**Table of volume per atom, band gap and formation energy for crystals that contain titanium**

I used ABINIT with PBE to calculate the volume per atom, band gap and formation energy of 13 crystals that contain titanium. The table collects the results. With PBE, calculated band gaps usually come out smaller than measured values. The densities here are probably slightly too low, since PBE usually gives volumes slightly larger than measured.

```
crystal	structure	volume per atom (Å³)	band gap (eV)	formation energy (eV/atom)
TiAl2Ru3	P-3m1	13.925	0.00	-0.724
HfTiMo2	P2/m	17.202	0.00	0.022
Ti2HgN2	P4mm	17.052	0.00	-0.848
TiAu	Pmma	17.126	0.00	-0.425
HfTiSi4	Amm2	15.414	0.00	-0.553
TiRu	CsCl type	14.649	0.00	-0.751
Zr2HfTiSe8	I-42m	23.979	0.28	-1.020
TiNF	half-Heusler	9.964	1.58	-1.838
PbTiO3	P4mm	14.034	1.98	-2.306
Ti2N2O	Cmc2_1	16.675	2.11	-1.853
ZrTiSiSnO8	I-4m2	11.826	2.45	-2.435
Ba2HfTiO6	Amm2	14.154	2.92	-3.215
HfTiSn2O8	P3m1	28.466	3.74	-2.175
```

Separating out the 5 crystals that contain oxygen gives a mean band gap of 2.64 eV for them and 0.23 eV for the rest. Crystals with a higher formation energy mostly have a smaller band gap. I note HfTiSn2O8 and ZrTiSiSnO8 as one departure from the rule. The formation energy of HfTiSn2O8 (-2.175 eV/atom) is higher than that of ZrTiSiSnO8 (-2.435 eV/atom), and still its band gap, 3.74 eV, is larger than 2.45 eV.